What follows is a table of mean nearest-neighbour distance, formation energy and effective electron mass for 8 crystals that contain lithium, computed with VASP at the TM level.

| crystal | structure | mean nearest-neighbour distance (Å) | formation energy (eV/atom) | electron mass (mₑ) |
|---|---|---|---|---|
| Li2SiTe3 | Imm2 | 2.56 | -0.51 | 0.31 |
| LiInS2 | I-42d | 2.42 | -1.01 | 0.31 |
| LiAlC | half-Heusler | 2.11 | -0.15 | 0.26 |
| KLiNb2O6 | R3 | 1.98 | -2.59 | 1.47 |
| Li2SnTe3 | Imm2 | 2.70 | -0.58 | 0.27 |
| LiInO2 | R-3m | 2.21 | -1.86 | 0.32 |
| LiGaC | half-Heusler | 2.14 | 0.07 | 0.29 |
| LiInS2 | R-3m | 2.63 | -1.03 | 0.47 |

The effective electron masses do not follow the mean nearest-neighbour distances in any clear way across this set. Among the crystals listed, the largest mean nearest-neighbour distance belongs to Li2SnTe3 (2.70 Å) and the smallest mean nearest-neighbour distance to KLiNb2O6 (1.98 Å).